Crystals of space group Imm2 that contain cobalt: longitudinal speed of sound and density

For 10 crystals of space group Imm2 that contain cobalt, longitudinal speed of sound and density were computed with MACE-MPA-0, using MACE, and are collected below.

```
crystal,longitudinal speed of sound (km/s),density (g/cm³)
Fe2CoNi2,5.7,8.4
CoNiRuSi6,6.4,5.2
Fe3CoB4,8.1,7.2
CoNi2SiGe5,5.1,6.8
Al2CoPt,5.2,9.7
Ti3Al3CoIr2Ru3,6.4,9.6
CoNi2Si3Ge3,5.7,6.1
CoTc3,6.3,10.8
MnFeCo2,5.2,8.2
CoNi3Rh,6.1,9.5
```

- At the top of the range sits CoTc3, with a density of 10.8 g/cm³. CoNiRuSi6 is at the bottom with 5.2 g/cm³.
- Plotted against each other, longitudinal speed of sound and density scatter without a clear trend in this set.
- Mean density: 6.0 g/cm³ for the 3 crystals that contain silicon, 9.1 g/cm³ for all others.

Not all of these crystals are known to be makeable, and calculations like these cannot tell. Some are paper crystals only.